# Mean nearest-neighbour distance, effective hole mass and effective electron mass of crystals that contain selenium

The following table contains calculated values of mean nearest-neighbour distance, effective hole mass and effective electron mass for 10 crystals that contain selenium. The calculations were carried out in VASP with LDA. Unlike the other values, the mean atomic mass is not a calculated result. It is taken from the formula.

```
crystal       structure  mean atomic mass (u)  mean nearest-neighbour distance (Å)  hole mass (mₑ)  electron mass (mₑ)
ZnCd3TeSe3          R3m                 95.89                                 2.52            0.14               0.050
Zn2Cd4Te4SeS         C2                100.15                                 2.58            0.14               0.064
ZnCdSe2            P3m1                 83.93                                 2.47            0.19               0.064
Zn6Te3Se2S         P31m                 80.42                                 2.41            0.21               0.099
MgZn5Se6           P3m1                 68.75                                 2.43            0.29               0.105
MgZn3Be2Se6        P31m                 59.36                                 2.31            0.36               0.148
BeSe          NiAs type                 43.99                                 2.42            0.39               0.422
CdPbSe2             R3m                119.39                                 2.68            0.52               0.448
In2Se3             P6_1                 93.31                                 2.57            0.53               0.097
BiSeCl             Pnma                107.80                                 2.81            0.88               0.291
```

The largest effective electron mass in the table is found for CdPbSe2 (0.448 mₑ), and the smallest effective electron mass for ZnCd3TeSe3 (0.050 mₑ). As a rule, crystals with a larger effective electron mass are seen to have a larger effective hole mass as well, although there are exceptions. Not all crystals follow the trend, as MgZn3Be2Se6 and In2Se3 show. The effective electron mass is larger for MgZn3Be2Se6 (0.148 mₑ versus 0.097 mₑ), but the effective hole mass of MgZn3Be2Se6, 0.36 mₑ, is smaller than that of In2Se3, 0.53 mₑ.